## Ionisation energy, band gap and electron affinity of films with (11-20) faces that contain phosphorus: calculated values

This exercise uses calculated data for 7 films with (11-20) faces that contain phosphorus. The table gives ionisation energy, band gap and electron affinity, obtained with PBE in VASP 6.6.1.

| crystal | crystal structure | film | ionisation energy (eV) | band gap (eV) | electron affinity (eV) |
|---|---|---|---|---|---|
| ZnGeAsP(11-20) | R3m | 8.0 Å | 4.9 | 0.3 | 4.66 |
| In2B2AsP3(11-20) | – | 7 Å, As at the surface | 4.8 | 0.5 | 4.27 |
| Ga2InAs2P(11-20) | P3m1 | 8.2 Å | 5.0 | 1.1 | 3.90 |
| AlGaIn2P4(11-20) | P3m1 | 10.1 Å | 5.4 | 1.5 | 3.86 |
| Al3InP4(11-20) | P3m1 | 7.9 Å | 5.7 | 1.9 | 3.78 |
| CaCuP(11-20) | P6_3/mmc | 6.1 Å | 4.1 | 0.5 | 3.63 |
| AlIn4P5(11-20) | R3m | 4.1 Å | 5.5 | 1.9 | 3.61 |

The electron affinity ranges from 3.61 eV for AlIn4P5(11-20) to 4.66 eV for ZnGeAsP(11-20). So ZnGeAsP(11-20) has the largest value, and AlIn4P5(11-20) has the smallest. A tendency appears when we sort by the band gap. As the band gap becomes larger, the electron affinity mostly becomes smaller. An exception to the trend: AlGaIn2P4(11-20) has a larger band gap than CaCuP(11-20) (1.5 eV against 0.5 eV), but a larger electron affinity (3.86 eV against 3.63 eV). The mean electron affinity depends on the group. It is 4.28 eV for the 3 crystals that contain arsenic. It is 3.72 eV for those that do not.